### Crystals of two elements: energy of the first bright exciton and refractive index at 589 nm with excitons

We calculated the energy of the first bright exciton and refractive index at 589 nm with excitons of 6 crystals of two elements. The method was G0W0+BSE, and the program was VASP. Before these calculations, all structures had been relaxed with r2SCAN+rVV10.

```
crystal    structure  first bright exciton (eV)  refractive index at 589 nm, with excitons
Se2C          Pna2_1                      3.140                                      2.127
CS2           rutile                      3.442                                      1.898
BN       zinc blende                     10.240                                      2.150
BN             P-6m2                      5.162                                      2.128
Se2C            Pnma                      3.117                                      2.138
GeH4      P2_12_12_1                      8.521                                      1.635
```

Of all crystals listed, BN (zinc blende) has the highest refractive index at 589 nm with excitons (2.150). GeH4 has the lowest refractive index at 589 nm with excitons (1.635). Within this set, the energy of the first bright exciton does not follow the refractive index at 589 nm with excitons in any evident way. In refractive index at 589 nm with excitons, BN (zinc blende) and Se2C (Pnma) are almost the same, with 2.150 and 2.138. In energy of the first bright exciton, they differ markedly, with 10.240 eV and 3.117 eV.